I calculated the work function and density of states near the Fermi level of 15 films with (11-20) faces with PBE, using GPAW, and the table lists the results.

<table>
<tr><th>crystal</th><th>crystal structure</th><th>film</th><th>work function (eV)</th><th>DOS within 0.2 eV of the Fermi level (states/eV per atom)</th></tr>
<tr><td>Li2Ag(11-20)</td><td>R3m</td><td>4.4 Å</td><td>2.86</td><td>0.466</td></tr>
<tr><td>InNiCu(11-20)</td><td>P3m1</td><td>8.4 Å</td><td>4.44</td><td>0.526</td></tr>
<tr><td>WSiN2(11-20)</td><td>P3m1</td><td>7.2 Å</td><td>4.66</td><td>0.194</td></tr>
<tr><td>NiRu(11-20)</td><td>R-3m</td><td>5.2 Å</td><td>4.56</td><td>2.169</td></tr>
<tr><td>Ta2AsP(11-20)</td><td>P-6m2</td><td>8.4 Å</td><td>4.30</td><td>0.462</td></tr>
<tr><td>ZrWC(11-20)</td><td>P3m1</td><td>7.9 Å</td><td>3.31</td><td>0.717</td></tr>
<tr><td>WC(11-20)</td><td>WC type</td><td>5.8 Å</td><td>4.65</td><td>0.603</td></tr>
<tr><td>TaWN2(11-20)</td><td>P-6m2</td><td>5.8 Å</td><td>4.47</td><td>0.605</td></tr>
<tr><td>Ti2BrN(11-20)</td><td>P-6m2</td><td>7.7 Å</td><td>3.63</td><td>0.830</td></tr>
<tr><td>NbSiC2(11-20)</td><td>R3m</td><td>4.8 Å</td><td>4.25</td><td>0.271</td></tr>
<tr><td>AgAu(11-20)</td><td>WC type</td><td>8.7 Å</td><td>4.51</td><td>0.341</td></tr>
<tr><td>CaLiMg2(11-20)</td><td>–</td><td>7 Å, Li at the surface</td><td>3.25</td><td>0.869</td></tr>
<tr><td>TiAs(11-20)</td><td>P6_3/mmc</td><td>5.5 Å</td><td>4.32</td><td>0.680</td></tr>
<tr><td>InAg(11-20)</td><td>WC type</td><td>9.7 Å</td><td>3.93</td><td>0.378</td></tr>
<tr><td>HfTiH4(11-20)</td><td>R-3m</td><td>9.9 Å</td><td>3.08</td><td>0.468</td></tr>
</table>

Sorting the crystals by density of states near the Fermi level brings no clear order into their work function. I find the largest work function for WSiN2(11-20) and the smallest for Li2Ag(11-20), at 4.66 eV and 2.86 eV respectively.